### Films that contain silicon compared by work function and net spin moment per atom

We calculate the work function and net spin moment per atom of 8 films that contain silicon. We use RPBE and run the calculations in SIESTA. The table below shows the results. We take the structures as relaxed with PBE.

```json
[
  {"crystal": "CaMnSi(100)", "crystal structure": "P4/nmm", "film": "9.8 Å", "work function (eV)": 2.7, "net moment per atom (μB)": 0.80},
  {"crystal": "MnSi(001)", "crystal structure": "P2_13", "film": "4.5 Å", "work function (eV)": 4.1, "net moment per atom (μB)": 1.17},
  {"crystal": "VCo2Si(110)", "crystal structure": "Heusler", "film": "4.0 Å", "work function (eV)": 4.2, "net moment per atom (μB)": 0.22},
  {"crystal": "VPtSi(110)", "crystal structure": "half-Heusler", "film": "4.1 Å", "work function (eV)": 4.2, "net moment per atom (μB)": 0.38},
  {"crystal": "LaMnSi2(001)", "crystal structure": "Cmcm", "film": "6.0 Å", "work function (eV)": 3.1, "net moment per atom (μB)": 0.65},
  {"crystal": "HfTi2NbSi4(010)", "crystal structure": "–", "film": "10 Å, Nb at the surface", "work function (eV)": 3.8, "net moment per atom (μB)": 0.08},
  {"crystal": "ZrHfTi2Si4(010)", "crystal structure": "–", "film": "10 Å, Zr at the surface", "work function (eV)": 3.3, "net moment per atom (μB)": 0.11},
  {"crystal": "HfTi2TaSi4(010)", "crystal structure": "–", "film": "10 Å, Ta at the surface", "work function (eV)": 3.9, "net moment per atom (μB)": 0.06}
]
```

Group the crystals. Those that contain manganese (3 of them) average 3.3 eV in work function. The remaining ones average 3.9 eV. The work function neither rises nor falls in any clear way with the net spin moment per atom here.